# Crystals that contain sulfur, calculated density, mean nearest-neighbour distance and band gap

Below are 8 crystals that contain sulfur with their density, mean nearest-neighbour distance and band gap. Each value was computed in the unnamed code at the r2SCAN+SOC level.

| crystal | structure | density (g/cm³) | mean nearest-neighbour distance (Å) | band gap (eV) |
|---|---|---|---|---|
| CdHgTeS | P3m1 | 6.5 | 2.62 | 0.0 |
| HgPbS2 | P-4m2 | 6.5 | 2.64 | 0.7 |
| ScS | rock salt | 3.6 | 2.60 | 0.0 |
| CaWS4 | I4_1/a | 4.0 | 2.32 | 1.2 |
| ThS | rock salt | 9.4 | 2.86 | 0.0 |
| Cu3AsS4 | P-43m | 4.5 | 2.27 | 0.0 |
| SnSF2 | P4/mmm | 3.8 | 2.15 | 0.0 |
| Zr2S | P6_3/mmc | 5.8 | 2.65 | 0.0 |

In most cases, where the mean nearest-neighbour distance is larger, the density is higher. ScS goes against this. Its mean nearest-neighbour distance is larger than that of Cu3AsS4 (2.60 Å against 2.27 Å). Yet its density is lower (3.6 g/cm³ against 4.5 g/cm³). Of all entries, ThS shows the highest density, 9.4 g/cm³. At the other end is ScS, with 3.6 g/cm³. CdHgTeS and ScS nearly match in mean nearest-neighbour distance (2.62 Å, 2.60 Å). In density they are well apart (6.5 g/cm³, 3.6 g/cm³).